### Data brief: heat capacity at 300 K, linear thermal expansion coefficient at 300 K and shear modulus of crystals of space group P4/mmm

This brief covers 13 crystals of space group P4/mmm. Their heat capacity at 300 K, linear thermal expansion coefficient at 300 K and shear modulus were calculated with PET-OMAD-S, run in UPET.

```
crystal   isobaric heat capacity at 300 K (J/(K·mol of atoms))  linear thermal expansion at 300 K (×10⁻⁶/K)  shear modulus (GPa)
La2AsP                                                      24                                          5.9                   16
TaCo2Ir                                                     24                                          6.0                  159
ScZrRu2                                                     24                                          8.1                   71
PtRu                                                        24                                          8.2                  163
ZrInN2                                                      21                                         10.8                   91
Al2CuIr                                                     23                                         12.8                   72
SrCa2SbN                                                    23                                         14.6                   48
LaYSe2                                                      25                                         15.6                   23
Ba2TeSe                                                     25                                         17.3                   18
Mg2SeS                                                      24                                         18.1                   47
BaSrF4                                                      24                                         20.5                   27
Na4SeS                                                      25                                         28.3                   15
Na2BrCl                                                     26                                         43.0                   14
```

On the whole, the shear modulus falls as the heat capacity at 300 K rises. TaCo2Ir and SrCa2SbN run against this: TaCo2Ir has the higher heat capacity at 300 K (24 J/(K·mol of atoms) against 23 J/(K·mol of atoms)), yet its shear modulus is higher, 159 GPa against 48 GPa. PtRu and Al2CuIr also run against the tendency. The heat capacity at 300 K of PtRu is higher (24 J/(K·mol of atoms) versus 23 J/(K·mol of atoms)), but its shear modulus is higher than that of Al2CuIr (163 GPa versus 72 GPa). The 4 crystals that contain selenium have a mean shear modulus of 26 GPa, against 73 GPa for the others.